We look at 16 point defects in crystals that contain selenium in this table. The columns hold the maximum shift of a host atom and outward shift of the neighbours. Every value was calculated with LAMMPS 22 Jul 2025 using Stillinger-Weber.

```
crystal     crystal structure                                                                        defect  max. shift of a host atom (Å)  mean outward shift of neighbours (Å)
ZnHgSe2                   R3m                                                  Zn vacancy, cell of 27 atoms                           0.96                                -0.246
Zn2CdSe3               P6_3mc                                                  Cd vacancy, cell of 47 atoms                           0.55                                -0.473
Zn4Te2SeS                P3m1                              S-on-Te antisite (site 2 of 2), cell of 32 atoms                           0.22                                -0.197
Zn3Hg2Se5                 R3m                                    Se vacancy (site 2 of 5), cell of 29 atoms                           0.14                                -0.107
Cd3TeSeS                 P3m1                           Cd vacancy (next to 3 S and 1 Te), cell of 35 atoms                           0.13                                 0.089
Zn3CdSeS3                  Cm  Zn-on-Cd antisite, +1.6% biaxial strain in the (001) plane, cell of 32 atoms                           0.13                                -0.119
Hg4TeSeS2               P-4m2                                           Se-on-Te antisite, cell of 32 atoms                           0.13                                -0.121
Zn3Cd2SeS4                R3m                    Zn-on-Cd antisite (next to 3 S and 1 Se), cell of 30 atoms                           0.12                                -0.116
ZnSe              zinc blende                                           Zn-on-Se antisite, cell of 32 atoms                           0.06                                 0.063
Cd8TeSe3S4                 Pm                              S-on-Se antisite (site 3 of 3), cell of 32 atoms                           0.06                                -0.054
Cd2SeS                   P3m1                           Cd vacancy (next to 3 S and 1 Se), cell of 35 atoms                           0.06                                 0.036
Zn3SeS2                   R3m                                     S vacancy (site 4 of 4), cell of 35 atoms                           0.05                                -0.017
Zn2Cd2SeS3                R3m                                    Cd vacancy (site 1 of 2), cell of 31 atoms                           0.05                                -0.023
ZnCdSeS                   R3m                                                   S vacancy, cell of 27 atoms                           0.04                                -0.027
Cd3Se2S                    Cm                                    Cd vacancy (site 5 of 6), cell of 23 atoms                           0.04                                -0.035
CdHgTeSe                 P3m1                                           Hg-on-Cd antisite, cell of 36 atoms                           0.02                                -0.001
```

The maximum shift of a host atom and the outward shift of the neighbours tend to move in opposite directions in this table. A crystal with a larger maximum shift of a host atom will most often have a smaller outward shift of the neighbours. A few may break the pattern. Here is a case that breaks the rule. The Cd vacancy in Cd3TeSeS has a maximum shift of a host atom of 0.13 Å, the Cd vacancy in Cd3Se2S one of 0.04 Å. So the maximum shift of a host atom is larger for the Cd vacancy in Cd3TeSeS. Its outward shift of the neighbours is 0.089 Å, though, and that is larger than -0.035 Å for the Cd vacancy in Cd3Se2S. In this set, the Zn vacancy in ZnHgSe2 has the largest maximum shift of a host atom: 0.96 Å. The Hg-on-Cd antisite in CdHgTeSe lies at the other end, with 0.02 Å.